The table lists the density of states near the Fermi level and maximum atomic spin moment of 14 crystals that contain tantalum, calculated with PBE in GPAW 26.7.0. A relaxation with PBEsol precedes these calculations and supplies the structures. We take the mean atomic mass from the chemical formula. No calculation is needed for it.

\begin{tabular}{lrrrr}
\hline
crystal & structure & DOS within 0.2 eV of the Fermi level (states/eV per atom) & mean atomic mass (u) & max. spin moment of an atom (μB) \\
\hline
TaCrTe4 & Cmmm & 0.56 & 123.89 & 2.5 \\
TaVTe4 & P2/m & 0.56 & 123.72 & 1.2 \\
TaFeSi2Pb2 & C2/m & 0.58 & 117.89 & 2.4 \\
TaMnSi2Pb2 & C2/m & 0.58 & 117.74 & 3.5 \\
TaMnGa2 & Cmmm & 0.55 & 93.83 & 2.6 \\
TaCrSe4 & Cmmm & 0.42 & 91.47 & 2.4 \\
TaMnSi & P-62m & 0.57 & 87.99 & 0.6 \\
TiTaCo2 & P4/mmm & 1.16 & 86.67 & 1.0 \\
TaRuPb2O6 & P4/mmm & 0.34 & 79.24 & 0.5 \\
Ba2TaRuO6 & Fm-3m & 0.34 & 65.27 & 0.7 \\
TaCrN2 & P4/mmm & 0.43 & 65.24 & 2.3 \\
TaRuSn2O6 & Fm-3m & 0.37 & 61.54 & 0.6 \\
TiTaAl3Co & Amm2 & 0.72 & 61.45 & 0.7 \\
Sr2TaRuO6 & P4/mmm & 0.32 & 55.33 & 0.6 \\
\hline
\end{tabular}

The maximum atomic spin moment ranges from 0.5 μB for TaRuPb2O6 to 3.5 μB for TaMnSi2Pb2. When we move to crystals whose mean atomic mass is higher, the maximum atomic spin moment mostly becomes larger too.

Compare TaMnSi with TaCrN2: the mean atomic mass is 87.99 u for TaMnSi and 65.24 u for TaCrN2, while the maximum atomic spin moment is 0.6 μB and 2.3 μB. So the crystal with the higher mean atomic mass here has the smaller maximum atomic spin moment. Another exception comes from TaRuPb2O6 and TiTaAl3Co. The mean atomic mass of TaRuPb2O6 is higher (79.24 u versus 61.45 u), yet TaRuPb2O6 has a smaller maximum atomic spin moment than TiTaAl3Co, with 0.5 μB compared with 0.7 μB. The 4 crystals that contain ruthenium have a mean maximum atomic spin moment of 0.6 μB, the others a mean of 1.9 μB.